Table lists 6 crystals of space group I4/mcm with volume per atom, net spin moment per atom and formation energy, calculated with PBE in the unnamed plane-wave code.

```
crystal  volume per atom (Å³)  net moment per atom (μB)  formation energy (eV/atom)
CdCuF4                 12.888                     0.167                      -1.846
ZnCuF4                 11.195                     0.167                      -1.813
SrRuO3                 12.385                     0.364                      -1.777
CrSb2                  20.504                     0.688                       0.158
CaMnF4                 13.424                     0.833                      -3.102
SrMnF4                 15.238                     0.833                      -3.100
```

Crystals with a larger volume per atom mostly have a larger net spin moment per atom as well. CrSb2 and CaMnF4 go against the trend. Volume per atom: 20.504 Å³ and 13.424 Å³. Net spin moment per atom: 0.688 μB and 0.833 μB, so the net spin moment per atom of CrSb2 is smaller. CrSb2 has the largest volume per atom in the table, 20.504 Å³. ZnCuF4 has the smallest, 11.195 Å³.